# Volume per atom, density and basal-plane Drude plasma energy of crystals of space group P-3m1 from calculation

The table below lists the volume per atom, density and basal-plane Drude plasma energy of 12 crystals of space group P-3m1, calculated at the PBE level with VASP. The mean atomic mass given in the table follows from the composition alone and does not depend on the calculations.

| crystal | mean atomic mass (u) | volume per atom (Å³) | density (g/cm³) | basal-plane Drude plasma energy (eV) |
|---|---|---|---|---|
| LaAl2Ga2 | 66 | 23.2 | 4.8 | 4.23 |
| Al3Pt2 | 94 | 16.3 | 9.6 | 5.90 |
| W2Mo | 155 | 16.1 | 16.0 | 7.69 |
| Al3Cu2 | 42 | 15.0 | 4.6 | 6.40 |
| IrRu | 147 | 14.2 | 17.2 | 8.15 |
| RhRu | 102 | 13.9 | 12.2 | 7.74 |
| CoRu | 80 | 12.5 | 10.6 | 6.23 |
| Zr2TiC3 | 44 | 12.1 | 6.1 | 3.27 |
| Hf3CN2 | 96 | 12.0 | 13.3 | 7.54 |
| Al3CoNi2 | 43 | 12.0 | 6.0 | 5.43 |
| FeCo3 | 58 | 11.1 | 8.7 | 5.61 |
| HfTi2C3 | 52 | 11.0 | 7.8 | 3.54 |

In general, a higher density goes along with a higher basal-plane Drude plasma energy in this set. For HfTi2C3 and Al3Cu2 the tendency does not hold. With 7.8 g/cm³, the density of HfTi2C3 is higher than the 4.6 g/cm³ of Al3Cu2, yet its basal-plane Drude plasma energy, 3.54 eV, is lower than 6.40 eV. Another case of this kind is Zr2TiC3, whose density of 6.1 g/cm³ exceeds the 4.8 g/cm³ of LaAl2Ga2, yet whose basal-plane Drude plasma energy of 3.27 eV is lower than the corresponding 4.23 eV. Of all entries, IrRu shows the highest basal-plane Drude plasma energy, 8.15 eV, and Zr2TiC3 the lowest, 3.27 eV. In the series CoRu 6.23 eV, RhRu 7.74 eV, IrRu 8.15 eV, in which a single element is replaced by the next one down its group, the basal-plane Drude plasma energy increases at each step. The density of Zr2TiC3 (6.1 g/cm³) is close to that of Al3CoNi2 (6.0 g/cm³), yet the two differ markedly in basal-plane Drude plasma energy, with 3.27 eV against 5.43 eV.